Each of the 10 films with (11-20) faces in the table has its density of states near the Fermi level and work function listed, as calculated with r2SCAN in VASP. Structural relaxation was done beforehand, with PBEsol.

| crystal | crystal structure | film | DOS within 0.2 eV of the Fermi level (states/eV per atom) | work function (eV) |
|---|---|---|---|---|
| Y(11-20) | hcp | 3.6 Å | 2.742 | 2.8 |
| Y2MgC2(11-20) | P-6m2 | 3.7 Å | 0.495 | 3.1 |
| Li2Si(11-20) | R-3m | 8.6 Å | 0.184 | 3.2 |
| HfTa(11-20) | R-3m | 7.6 Å | 1.337 | 3.4 |
| TaVC(11-20) | P3m1 | 6.0 Å | 0.892 | 3.5 |
| AlInSbAs(11-20) | R3m | 7.8 Å | 0.248 | 4.0 |
| FeNi(11-20) | WC type | 6.2 Å | 0.666 | 4.2 |
| Re(11-20) | hcp | 11.0 Å | 0.764 | 4.5 |
| NiRuGe4(11-20) | R-3m | 4.1 Å | 0.427 | 4.6 |
| NiPd(11-20) | WC type | 5.3 Å | 1.020 | 4.6 |

Of all entries, Y(11-20) has the highest density of states near the Fermi level (2.742 states/eV per atom) and Li2Si(11-20) the lowest density of states near the Fermi level (0.184 states/eV per atom). Knowing the density of states near the Fermi level of a crystal in this table tells little about its work function.